Below are the density of states near the Fermi level and Fermi velocity of 11 crystals that contain lithium. They were calculated with FLEUR, using WC. The crystal structures had been relaxed with PBEsol before these calculations. The mean atomic mass was not a result of the calculations. It followed directly from the formula.

| crystal | structure | DOS within 0.2 eV of the Fermi level (states/eV per atom) | mean Fermi velocity (×10⁵ m/s) | mean atomic mass (u) |
|---|---|---|---|---|
| LiHf2 | I4/mmm | 0.56 | 4.2 | 121.31 |
| LiAl | Fd-3m | 0.19 | 5.4 | 16.96 |
| LiPd2Ge | Heusler | 0.45 | 7.1 | 73.10 |
| LiPd2Si | Heusler | 0.42 | 7.6 | 61.97 |
| LiPd2Pb | Heusler | 0.42 | 7.9 | 106.75 |
| Li3Ga | Fm-3m | 0.39 | 8.1 | 22.64 |
| LiMg2Pt | Heusler | 0.37 | 8.1 | 62.66 |
| Li2Pd | P6/mmm | 0.24 | 8.4 | 40.10 |
| LiPd2Sn | Heusler | 0.40 | 8.7 | 84.62 |
| Li2TlAu | F-43m | 0.30 | 10.4 | 103.81 |
| LiIn | P4/mmm | 0.29 | 11.9 | 60.88 |

As a tendency, the mean atomic mass was higher for crystals with a higher density of states near the Fermi level. LiPd2Si and Li2TlAu did not follow this tendency. LiPd2Si had the higher density of states near the Fermi level of the two (0.42 states/eV per atom against 0.30 states/eV per atom), but its mean atomic mass of 61.97 u was lower than the 103.81 u of Li2TlAu. Li3Ga also departed from the tendency when compared with LiIn. Its density of states near the Fermi level was higher (0.39 states/eV per atom against 0.29 states/eV per atom), but its mean atomic mass was lower (22.64 u against 60.88 u). For LiPd2Si 0.42 states/eV per atom, LiPd2Ge 0.45 states/eV per atom, LiPd2Sn 0.40 states/eV per atom, LiPd2Pb 0.42 states/eV per atom, in which one element moved down its group, the density of states near the Fermi level did not follow a single direction. The calculated density of states near the Fermi level was highest for LiHf2 (0.56 states/eV per atom) and lowest for LiAl (0.19 states/eV per atom).